# Calculated formation energy and maximum atomic spin moment of crystals that contain vanadium

The formation energy and maximum atomic spin moment of 13 crystals that contain vanadium in this table come from PBE+U calculations in VASP. Mean atomic masses come from the formulas, not from the calculations.

| crystal | structure | formation energy (eV/atom) | mean atomic mass (u) | max. spin moment of an atom (μB) |
|---|---|---|---|---|
| K8VO6 | Cmc2_1 | -1.690 | 30.65 | 1.0 |
| VMnCoO4 | C2/m | -1.963 | 32.69 | 4.6 |
| V4Ag2O11 | C2/m | -1.972 | 35.03 | 0.0 |
| Na2V3NiO10 | Pm | -2.056 | 26.09 | 1.8 |
| NaV2InO6 | C2/c | -2.182 | 33.57 | 0.0 |
| Li2V3FeO10 | Pm | -2.191 | 23.91 | 4.2 |
| BaV4In2O12 | I-4 | -2.298 | 40.14 | 0.0 |
| TaVMn3O9 | P2_1 | -2.346 | 38.62 | 4.4 |
| Li3VO4 | Pmn2_1 | -2.522 | 16.97 | 0.0 |
| VCrO3F2 | Cmcm | -2.569 | 26.99 | 2.9 |
| Sr4VOsO8 | Cmmm | -2.716 | 51.40 | 1.2 |
| KCaVO4 | Cmcm | -2.778 | 27.73 | 0.0 |
| Ca6V3FeO12 | R32 | -2.852 | 29.14 | 3.7 |

In this table the mean atomic mass and the maximum atomic spin moment show no clear relation.